The defect formation energy, outward shift of the neighbours and maximum shift of a host atom in this table belong to 10 selenium vacancies and result from calculations with MACE-MPA-0+D3(BJ) in MACE.

```
crystal	crystal structure	defect	defect formation energy (eV)	mean outward shift of neighbours (Å)	max. shift of a host atom (Å)
Al2Se3	Cc	Se vacancy (site 1 of 3), cell of 29 atoms	1.1	-0.425	0.53
Sb2Te2Se	R3m	Se vacancy, cell of 34 atoms	1.3	-0.018	0.11
SnSeS	P3m1	Se vacancy (site 2 of 2), cell of 23 atoms	1.4	0.039	0.54
Bi2Sb2Te3Se3	–	Se vacancy (next to 3 Bi and 3 Sb), sheet, cell of 19 atoms	1.9	-0.081	0.20
WMoSeS3	Cm	Se vacancy, cell of 35 atoms	2.6	0.040	0.09
WMoSe4	P-6m2	Se vacancy (next to 3 Mo), −1.6% biaxial strain in the (0001) plane, cell of 23 atoms	2.7	-0.024	0.04
Mo2Se3S	P-6m2	Se vacancy (site 2 of 3), cell of 35 atoms	2.7	0.004	0.05
Mo2TeSeS2	P3m1	Se vacancy, cell of 23 atoms	2.8	-0.016	0.08
Ga4TeSe2S	P3m1	Se vacancy (site 1 of 2), cell of 31 atoms	3.0	-0.100	0.10
W4Se7S	P3m1	Se vacancy (site 3 of 7), cell of 35 atoms	3.0	0.033	0.04
```

This set of crystals shows no clear link between maximum shift of a host atom and outward shift of the neighbours. All defects are neutral, and their energies refer to atoms exchanged with the pure elements.